## Table of distance to the site's neighbours and change in volume per atom for point defects in crystals that contain lithium

Listed below are 9 point defects in crystals that contain lithium. Their distance to the site's neighbours and change in volume per atom were calculated in UPET 0.3.1 with PET-MAD-S 1.6.

| crystal | crystal structure | defect | mean distance to neighbours (Å) | change in volume (%) |
|---|---|---|---|---|
| NaLi3S2 | Fd-3m | Sr-doped, cell of 24 atoms | 3.087 | 5.184 |
| LiInSe2 | I4_1/amd | Sb-doped, cell of 32 atoms | 2.946 | 1.663 |
| Li2In2SeS3 | C2 | 12.5% Sn | 2.470 | 0.827 |
| LiZn | Fd-3m | Ga-doped, cell of 32 atoms | 2.657 | 0.124 |
| Li3Ag3Sn2 | Pmm2 | In-doped, cell of 32 atoms | 2.957 | -0.209 |
| LiCuAu | Imma | 12.5% Al | 3.037 | -0.234 |
| Li2CuSn | F-43m | 25% Ni | 2.661 | -1.260 |
| LiAl | Fd-3m | 12.5% Zn | 2.667 | -2.183 |
| Li2InAg | F-43m | Ni-doped, cell of 32 atoms | 2.695 | -2.272 |

No clear link between change in volume per atom and distance to the site's neighbours appears here. Change in volume per atom ranges from -2.272 % for Ni-doped Li2InAg to 5.184 % for Sr-doped NaLi3S2.